**Calculated mean nearest-neighbour distance and minimum direct gap of crystals of space group P-3m1 that contain selenium**

For 6 crystals of space group P-3m1 that contain selenium, the mean nearest-neighbour distance and minimum direct gap below were calculated with PBE+D3(BJ) in GPAW 26.7.0. The mean atomic mass follows directly from the formula and is not a calculated value.

| crystal | mean nearest-neighbour distance (Å) | mean atomic mass (u) | minimum direct gap (eV) |
|---|---|---|---|
| ZrSn4Se10 | 2.716 | 90.4 | 0.76 |
| HfSnSe4 | 2.695 | 102.2 | 0.96 |
| PtSnSe2S2 | 2.556 | 89.3 | 1.00 |
| ZrHf2Se6 | 2.674 | 102.4 | 1.00 |
| ZrSeS | 2.618 | 67.4 | 1.11 |
| Sc2SeS2 | 2.450 | 46.6 | 1.57 |

As a tendency, the mean nearest-neighbour distance is smaller where the minimum direct gap is larger. Compare ZrSeS and PtSnSe2S2: ZrSeS has the larger minimum direct gap (1.11 eV, 1.00 eV), but the larger mean nearest-neighbour distance (2.618 Å, 2.556 Å). The mean minimum direct gap is 1.23 eV among the 3 crystals that contain sulfur and 0.91 eV among the rest. Sc2SeS2 has the largest minimum direct gap in the table, 1.57 eV. ZrSn4Se10 has the smallest minimum direct gap, 0.76 eV.